Below are 7 point defects in crystals that contain carbon with their outward shift of the neighbours, maximum shift of a host atom and gap between filled and empty levels, each calculated in GPAW using PBE.

| crystal | crystal structure | defect | mean outward shift of neighbours (Å) | max. shift of a host atom (Å) | gap between filled and empty levels (eV) |
|---|---|---|---|---|---|
| Si3Ge2C | P3m1 | Ge vacancy (site 1 of 4), cell of 35 atoms | −0.51 | 0.5 | 0.0 |
| Si3Ge3SnC | R3m | C-on-Si antisite, cell of 32 atoms | −0.43 | 0.4 | 0.0 |
| Si3GeC2 | C2 | C-on-Ge antisite, cell of 36 atoms | −0.31 | 0.4 | 0.0 |
| Si5SnC6 | P3m1 | C-on-Si antisite (site 1 of 5), cell of 36 atoms | −0.23 | 0.2 | 0.7 |
| SiC | P3m1 | C-on-Si antisite (site 1 of 5), cell of 40 atoms | −0.19 | 0.2 | 1.7 |
| TiSiC2 | P3m1 | Si-on-Ti antisite (site 2 of 2), cell of 32 atoms | −0.11 | 0.1 | 1.1 |
| CaPbB4C4 | I422 | Pb-on-Ca antisite, cell of 40 atoms | 0.05 | 0.1 | 0.3 |

As a rule, where the maximum shift of a host atom is larger, the gap between filled and empty levels is smaller. Not every pair follows the rule. The maximum shift of a host atom of the C-on-Si antisite in SiC is larger than that of the Pb-on-Ca antisite in CaPbB4C4, 0.2 Å against 0.1 Å, yet its gap between filled and empty levels, 1.7 eV, is larger than that of the Pb-on-Ca antisite in CaPbB4C4, 0.3 eV.